### Overview of maximum gap near the Fermi level and outward shift of the neighbours in point defects in crystals that contain yttrium

For 15 point defects in crystals that contain yttrium, the table gives the maximum gap near the Fermi level and outward shift of the neighbours calculated with PBE in VASP.

```json
[
  {"crystal": "YSc5N6", "crystal structure": "P2/m", "defect": "N vacancy (site 1 of 4), cell of 23 atoms", "max. gap near the Fermi level (eV)": 0.4, "mean outward shift of neighbours (Å)": 0.07},
  {"crystal": "LaY2ScO6", "crystal structure": "R3", "defect": "Sc-on-Y antisite (site 2 of 2), cell of 40 atoms", "max. gap near the Fermi level (eV)": 4.2, "mean outward shift of neighbours (Å)": -0.09},
  {"crystal": "Y2Se3", "crystal structure": "–", "defect": "Se vacancy (6-fold site), sheet, cell of 34 atoms", "max. gap near the Fermi level (eV)": 1.3, "mean outward shift of neighbours (Å)": 0.00},
  {"crystal": "YAl2InN4", "crystal structure": "P-42m", "defect": "Y vacancy, cell of 31 atoms", "max. gap near the Fermi level (eV)": 0.5, "mean outward shift of neighbours (Å)": 0.09},
  {"crystal": "La2LuY3O9", "crystal structure": "Cm", "defect": "Y vacancy (site 2 of 3), cell of 29 atoms", "max. gap near the Fermi level (eV)": 3.5, "mean outward shift of neighbours (Å)": 0.27},
  {"crystal": "La5YO9", "crystal structure": "P3m1", "defect": "La vacancy (site 5 of 5), cell of 44 atoms", "max. gap near the Fermi level (eV)": 3.9, "mean outward shift of neighbours (Å)": 0.35},
  {"crystal": "LaYAl2O6", "crystal structure": "R32", "defect": "O vacancy (6-fold site), cell of 39 atoms", "max. gap near the Fermi level (eV)": 2.4, "mean outward shift of neighbours (Å)": 0.00},
  {"crystal": "Y2TaNbO8", "crystal structure": "C2", "defect": "O vacancy (site 3 of 4), cell of 23 atoms", "max. gap near the Fermi level (eV)": 2.6, "mean outward shift of neighbours (Å)": -0.14},
  {"crystal": "LuYO3", "crystal structure": "R32", "defect": "O vacancy (site 2 of 2), cell of 29 atoms", "max. gap near the Fermi level (eV)": 2.5, "mean outward shift of neighbours (Å)": 0.05},
  {"crystal": "YAl2GaN4", "crystal structure": "P3m1", "defect": "N vacancy (next to 3 Al and 1 Ga), cell of 31 atoms", "max. gap near the Fermi level (eV)": 1.9, "mean outward shift of neighbours (Å)": 0.01},
  {"crystal": "YSc4GaN6", "crystal structure": "P2/m", "defect": "Y-on-Sc antisite (site 1 of 2), cell of 24 atoms", "max. gap near the Fermi level (eV)": 0.3, "mean outward shift of neighbours (Å)": 0.07},
  {"crystal": "YSc4N5", "crystal structure": "C2/m", "defect": "N vacancy (next to 4 Sc and 2 Y), cell of 29 atoms", "max. gap near the Fermi level (eV)": 0.4, "mean outward shift of neighbours (Å)": 0.08},
  {"crystal": "YScAlN3", "crystal structure": "C2/m", "defect": "Al-on-Sc antisite (site 2 of 2), cell of 36 atoms", "max. gap near the Fermi level (eV)": 0.6, "mean outward shift of neighbours (Å)": -0.06},
  {"crystal": "Y2ScInN4", "crystal structure": "R3m", "defect": "Y vacancy (site 1 of 2), cell of 31 atoms", "max. gap near the Fermi level (eV)": 1.2, "mean outward shift of neighbours (Å)": 0.15},
  {"crystal": "YSc2InN4", "crystal structure": "P4mm", "defect": "In vacancy, cell of 31 atoms", "max. gap near the Fermi level (eV)": 0.5, "mean outward shift of neighbours (Å)": 0.13}
]
```

With 4.2 eV, the Sc-on-Y antisite in LaY2ScO6 has the largest maximum gap near the Fermi level listed, while the Y-on-Sc antisite in YSc4GaN6 has the smallest at 0.3 eV. For this set of crystals, outward shift of the neighbours and maximum gap near the Fermi level vary without any clear connection. The 6 crystals that contain oxygen have a mean maximum gap near the Fermi level of 3.2 eV, the others one of 0.8 eV.